Crystals that contain iron and their computed formation energy, shear modulus and maximum zone-centre phonon frequency without LO shift

Here we have 11 crystals that contain iron. Their formation energy, shear modulus and maximum zone-centre phonon frequency without LO shift were computed with MACE-MPA-0, using MACE 0.3.16.

\begin{tabular}{lrrrr}
\hline
crystal & structure & formation energy (eV/atom) & shear modulus (GPa) & max. phonon at Γ, no LO shift (cm⁻¹) \\
\hline
NdFe3B4 & Pm & -0.22 & 85.21 & 702 \\
InFe2Co4Si & R-3m & -0.14 & 80.24 & 364 \\
Ti2FeRu & P4/mmm & -0.58 & 103.39 & 328 \\
CrFe2Co2Ni7 & P-4m2 & -0.03 & 107.89 & 262 \\
FeCoNi & P2/m & 0.02 & 55.49 & 258 \\
Fe9NiPd2 & P4/mmm & 0.05 & 59.49 & 252 \\
FeNi2Ir & Pmm2 & -0.06 & 113.17 & 248 \\
FeCoNiPt & P4/mmm & -0.09 & 102.41 & 239 \\
FeNiPdIr & Pmmm & 0.01 & 96.93 & 217 \\
Mn5Fe3Co4 & Pmmm & 0.03 & 85.12 & 204 \\
FePdIr6 & P4/mmm & 0.05 & 166.32 & 198 \\
\hline
\end{tabular}

Among the crystals that contain palladium, 3 in number, the mean formation energy is 0.04 eV/atom. For the other crystals it is -0.13 eV/atom. The formation energy and the maximum zone-centre phonon frequency without LO shift tend to move in opposite directions: where the formation energy is higher, the maximum zone-centre phonon frequency without LO shift is mostly lower. Look at FeCoNi and FeCoNiPt to see that the rule is not strict: FeCoNi has a higher formation energy (0.02 eV/atom against -0.09 eV/atom), but a higher maximum zone-centre phonon frequency without LO shift (258 cm⁻¹ against 239 cm⁻¹).